## Results for crystals that contain hafnium: minimum optical phonon frequency, bulk modulus, maximum zone-centre phonon frequency without LO shift and Poisson's ratio

The table lists the minimum optical phonon frequency, bulk modulus, maximum zone-centre phonon frequency without LO shift and Poisson's ratio of 10 crystals that contain hafnium, calculated with MACE-MPA-0 in MACE.

| crystal | min. optical phonon at Γ (cm⁻¹) | bulk modulus (GPa) | max. phonon at Γ, no LO shift (cm⁻¹) | Poisson's ratio |
|---|---|---|---|---|
| BaSr2Hf3O9 (Cmmm) | -69 | 162.4 | 792 | 0.250 |
| Zr2HfMoS8 (C2/m) | 13 | 35.6 | 318 | 0.267 |
| CsLaHf2O6 (P4/mmm) | -78 | 169.2 | 740 | 0.275 |
| HfTi2TaO8 (Imm2) | 50 | 192.3 | 728 | 0.311 |
| HfTaNi6 (P-6m2) | 85 | 204.6 | 226 | 0.312 |
| ZrHfNbN3 (P2_1/m) | 90 | 265.9 | 546 | 0.315 |
| Zr2Hf2NbO10 (R-3m) | 69 | 251.3 | 605 | 0.331 |
| ZrHfZn (I4mm) | 118 | 112.2 | 170 | 0.337 |
| Sc2HfGeO7 (Cm) | 88 | 126.4 | 888 | 0.348 |
| HfFeCoNi (P4mm) | 112 | 149.9 | 205 | 0.365 |

Where the minimum optical phonon frequency is higher, the Poisson's ratio is mostly higher too. The tendency does not hold between BaSr2Hf3O9 and CsLaHf2O6: the minimum optical phonon frequency is -69 cm⁻¹ for BaSr2Hf3O9 and -78 cm⁻¹ for CsLaHf2O6, but the Poisson's ratio is 0.250 for BaSr2Hf3O9 and 0.275 for CsLaHf2O6, so BaSr2Hf3O9 has the lower Poisson's ratio. The phonon frequencies below follow the usual convention, in which a negative sign marks an imaginary frequency. An imaginary frequency indicates that the structure is not stable as it stands.